Here are 12 crystals that contain ruthenium, and for each one we've got the product of resistivity and mean free path, basal-plane Drude plasma energy, electron–phonon coupling constant and Poisson's ratio, computed with PBEsol using the unnamed plane-wave code.

```
crystal    structure  resistivity × mean free path (×10⁻¹⁶ Ω m²)  basal-plane Drude plasma energy (eV)  electron–phonon coupling λ  Poisson's ratio
Ta3Ru2W       P4/mmm                                      13.055                                  4.32                       0.972           0.3439
Al3PtRhRu       P4mm                                      20.050                                  4.56                       0.227           0.2970
Al3NiIrRu       P3m1                                      13.549                                  4.62                       0.210           0.3156
TaRuGe         P-6m2                                       9.736                                  5.06                       0.648           0.3255
PtRu5            R32                                       7.456                                  5.47                       0.408           0.2703
Nb2Ru         I4/mmm                                       8.077                                  6.05                       1.208           0.3800
NbPtRu2       P4/mmm                                       7.865                                  6.26                       0.441           0.2575
Ta2PtRu       I4/mmm                                       7.937                                  6.89                       0.610           0.3442
CuPtIrRu        P3m1                                       6.045                                  6.93                       0.455           0.3254
RhRu3          P-6m2                                       5.455                                  8.03                       0.408           0.2630
PtRu2      CdI2 type                                       4.701                                  8.89                       0.510           0.2673
Ru2WMo        P4/mmm                                       4.457                                  9.14                       0.917           0.3178
```

Of all the crystals listed, Nb2Ru comes out with the highest Poisson's ratio, 0.3800, while NbPtRu2 has the lowest, 0.2575. Roughly speaking, crystals with a higher Poisson's ratio tend to have a larger electron–phonon coupling constant too. It doesn't hold for Al3NiIrRu compared with NbPtRu2. Its Poisson's ratio is higher (0.3156 against 0.2575), yet its electron–phonon coupling constant, at 0.210, is smaller than that of NbPtRu2, at 0.441. There's a further exception with PtRu2 and Al3PtRhRu. The Poisson's ratio of Al3PtRhRu (0.2970) is higher than that of PtRu2 (0.2673), and yet the electron–phonon coupling constant of Al3PtRhRu, 0.227, is smaller than that of PtRu2, 0.510. With Poisson's ratio at 0.3156 and 0.3178, Al3NiIrRu and Ru2WMo are practically twins there, but not in electron–phonon coupling constant, where they have 0.210 and 0.917.